Below are density of states near the Fermi level and mean nearest-neighbour distance for 7 crystals that contain tin. These are calculated values, obtained with PBE in GPAW.

| crystal | structure | DOS within 0.2 eV of the Fermi level (states/eV per atom) | mean nearest-neighbour distance (Å) |
|---|---|---|---|
| Ge5Sn | I-4m2 | 0.06 | 2.54 |
| Ag6GeSn | Pmm2 | 0.28 | 2.93 |
| Cu2AuSn | Ama2 | 0.28 | 2.66 |
| MnSnS3 | R3 | 0.28 | 2.42 |
| InAg5Sn2 | Pmm2 | 0.29 | 2.99 |
| Ni3PtSn4 | R3m | 0.39 | 2.65 |
| NbGeSnC | Pmm2 | 0.59 | 2.25 |

The density of states near the Fermi level does not follow the mean nearest-neighbour distance in any clear way in these data. InAg5Sn2 has the largest mean nearest-neighbour distance in the table, at 2.99 Å. NbGeSnC has the smallest, at 2.25 Å.